Listed here are 16 crystals of space group P3m1 that contain sulfur together with their volume per atom and density of states near the Fermi level. The values were computed with LDA in SIESTA 5.4.2. The mean atomic mass requires no calculation of the kind described here. It is fixed by the formula.

| crystal | mean atomic mass (u) | volume per atom (Å³) | DOS within 0.2 eV of the Fermi level (states/eV per atom) |
|---|---|---|---|
| Cd4As2S | 90.2 | 27.56 | 0.094 |
| Zn4As2S | 63.3 | 22.11 | 0.099 |
| Ge2Se3S | 69.0 | 21.16 | 0.258 |
| Re2Te2SeS | 123.1 | 20.48 | 0.761 |
| NbVTeS3 | 61.3 | 19.07 | 0.687 |
| NbReTeS3 | 83.8 | 18.59 | 0.623 |
| NbReSe2S2 | 83.5 | 18.47 | 0.807 |
| TaWSeS3 | 90.0 | 18.24 | 0.434 |
| TaReSeS3 | 90.4 | 17.83 | 0.756 |
| ReMoSe2S2 | 84.0 | 17.83 | 0.461 |
| TiWSeS3 | 67.8 | 17.82 | 0.264 |
| HfW2S6 | 82.1 | 17.65 | 0.127 |
| Al2CuSnS5 | 44.1 | 17.64 | 0.315 |
| Mo3Se2S4 | 63.8 | 17.52 | 0.372 |
| ReMoSeS3 | 76.2 | 17.46 | 0.597 |
| PtW2S6 | 83.9 | 17.14 | 0.369 |

A plot of the mean atomic mass against the volume per atom for these crystals would show no clear trend. With a volume per atom of 17.83 Å³, TaReSeS3 is close to Al2CuSnS5 (17.64 Å³). The mean atomic mass of the two is nonetheless quite different, 90.4 u for TaReSeS3 and 44.1 u for Al2CuSnS5. Among these crystals the volume per atom is largest for Cd4As2S (27.56 Å³) and smallest for PtW2S6 (17.14 Å³).

It is known that LDA slightly underestimates volumes, so the densities obtained are slightly overestimated.